Using PW91 in VASP, we calculated the density and volume per atom of 18 crystals that contain titanium, and the results are collected in the table below. Unlike the other columns, the mean atomic mass was not calculated but simply read off the chemical formula.

```
crystal	density (g/cm³)	mean atomic mass (u)	volume per atom (Å³)
TiPt (CsCl type)	12.5	121.47	16.114
TiW (Cmmm)	11.9	115.85	16.124
HfTiWC (P-6m2)	11.5	105.55	15.255
TiMo5 (P4/mmm)	9.2	87.94	15.838
Ti3Au (Cu3Au type)	8.4	85.14	16.871
TiRu (CsCl type)	8.5	74.47	14.631
TiAl2Ru3 (P-3m1)	8.0	67.51	13.946
Ba2TiSnO6 (P4/mmm)	6.4	53.72	13.879
BaTiCO (P3m1)	4.7	53.30	18.759
ZrHfTi2N4 (Cmmm)	8.0	52.68	10.912
Ba2ZrTiO6 (P4/mmm)	6.0	50.97	14.163
Ba3ZrTi2O9 (P-3m1)	6.0	49.53	13.751
TiAl6W (Cmmm)	5.3	49.20	15.434
BaTiO3 (R3m)	5.7	46.64	13.475
Zr3Ti2N5 (I4/mmm)	6.5	43.94	11.281
TiMoN2 (P3m1)	7.2	42.96	9.972
TiMoCN (P3m1)	6.8	42.46	10.331
TiN (rock salt)	5.4	30.94	9.594
```

On the whole, crystals with a higher density also have a higher mean atomic mass, though the rule is not strict. One pair that breaks the pattern is TiMoCN and BaTiCO. Although TiMoCN has a higher density (6.8 g/cm³, compared with 4.7 g/cm³ for BaTiCO), its mean atomic mass is lower (42.46 u, compared with 53.30 u).

The volume per atom explains why BaTiCO falls behind TiMoCN on density despite its heavier atoms. At 18.759 Å³ against 10.331 Å³, the extra room more than offsets the extra mass. Those 5 crystals that contain oxygen come out at 5.8 g/cm³ for the mean density, and the remaining crystals at 8.4 g/cm³.